### Calculated work function and density of states near the Fermi level for films with (11-20) faces

Listed below are the work function and density of states near the Fermi level of 17 films with (11-20) faces. The values were calculated with SIESTA 5.4.2 at the LDA level.

```
crystal          crystal structure                     film  work function (eV)  DOS within 0.2 eV of the Fermi level (states/eV per atom)
AuPt(11-20)                WC type                    4.2 Å                 5.3                                                       1.16
NiPd(11-20)                   R-3m                    5.3 Å                 4.9                                                       1.75
CdSnAs2(11-20)                R-3m                    7.9 Å                 4.8                                                       0.44
Si3C(11-20)                   P3m1                   11.8 Å                 4.7                                                       0.18
ZnSnN2(11-20)                P-6m2                    7.3 Å                 4.7                                                       0.23
CoCu(11-20)                WC type                    7.4 Å                 4.6                                                       1.14
VP(11-20)                NiAs type                   11.0 Å                 4.5                                                       0.82
AuSn(11-20)              NiAs type                    8.6 Å                 4.5                                                       0.41
NiCu(11-20)                      –   7 Å, Cu at the surface                 4.5                                                       1.07
TaMoC2(11-20)                P-6m2                    8.8 Å                 3.9                                                       0.54
In2Bi3(11-20)                    –  12 Å, In at the surface                 3.8                                                       0.67
LiPt(11-20)                      –   8 Å, Li at the surface                 3.7                                                       0.53
CaMn2AsP(11-20)               P3m1                    7.5 Å                 3.7                                                       0.57
HfTiN2(11-20)                P-6m2                    9.0 Å                 3.5                                                       0.58
Ti(11-20)                      hcp                    4.3 Å                 2.9                                                       1.91
Ti2C(11-20)                   R-3m                    6.2 Å                 2.8                                                       1.11
BaHfO2(11-20)                  R3m                    7.3 Å                 1.4                                                       0.64
```

The densities of states near the Fermi level are not ordered in any evident manner by the work functions.